The gap between filled and empty levels and defect formation energy of oxygen interstitials

The table below lists the gap between filled and empty levels and defect formation energy of 16 oxygen interstitials, all calculated with PBEsol in Quantum ESPRESSO.

<table>
<tr><th>crystal</th><th>crystal structure</th><th>defect</th><th>gap between filled and empty levels (eV)</th><th>defect formation energy (eV)</th></tr>
<tr><td>NaCrO2</td><td>C2/m</td><td>O interstitial, cell of 33 atoms</td><td>1.442</td><td>2.063</td></tr>
<tr><td>MgZnO2</td><td>R3m</td><td>O interstitial, cell of 29 atoms</td><td>1.804</td><td>1.444</td></tr>
<tr><td>Al3InSb4</td><td>P-43m</td><td>O interstitial, cell of 33 atoms</td><td>0.793</td><td>-2.030</td></tr>
<tr><td>Mg4ZrTiO8</td><td>C2/m</td><td>O interstitial, cell of 29 atoms</td><td>2.838</td><td>1.288</td></tr>
<tr><td>Si</td><td>diamond</td><td>O interstitial, cell of 33 atoms</td><td>0.444</td><td>-2.559</td></tr>
<tr><td>SnC</td><td>wurtzite</td><td>O interstitial, cell of 37 atoms</td><td>0.953</td><td>0.074</td></tr>
<tr><td>MgZn2O3</td><td>P3m1</td><td>O interstitial, cell of 37 atoms</td><td>1.257</td><td>1.358</td></tr>
<tr><td>MnGeO3</td><td>R-3</td><td>O interstitial, cell of 41 atoms</td><td>1.014</td><td>2.170</td></tr>
<tr><td>HfTi2VO8</td><td>P2/m</td><td>O interstitial, cell of 25 atoms</td><td>0.000</td><td>1.404</td></tr>
<tr><td>GeSiC2</td><td>P6_3mc</td><td>O interstitial, cell of 33 atoms</td><td>1.712</td><td>0.772</td></tr>
<tr><td>YInN2</td><td>R-3m</td><td>O interstitial, cell of 29 atoms</td><td>1.680</td><td>0.126</td></tr>
<tr><td>Sc4InN5</td><td>C2/m</td><td>O interstitial, cell of 31 atoms</td><td>1.043</td><td>0.776</td></tr>
<tr><td>AlGaIn2O6</td><td>R3</td><td>O interstitial, cell of 41 atoms</td><td>2.001</td><td>2.173</td></tr>
<tr><td>ScGa2InO6</td><td>R3</td><td>O interstitial, cell of 41 atoms</td><td>2.476</td><td>1.854</td></tr>
<tr><td>ScInN2</td><td>P4/mmm</td><td>O interstitial, cell of 33 atoms</td><td>0.633</td><td>0.524</td></tr>
<tr><td>WO3</td><td>ReO3 type</td><td>O interstitial, cell of 33 atoms</td><td>0.000</td><td>6.412</td></tr>
</table>

The 3 crystals that contain magnesium have a mean gap between filled and empty levels of 1.966 eV, compared with 1.092 eV for the rest. Knowing the defect formation energy of a crystal here tells you little about its gap between filled and empty levels.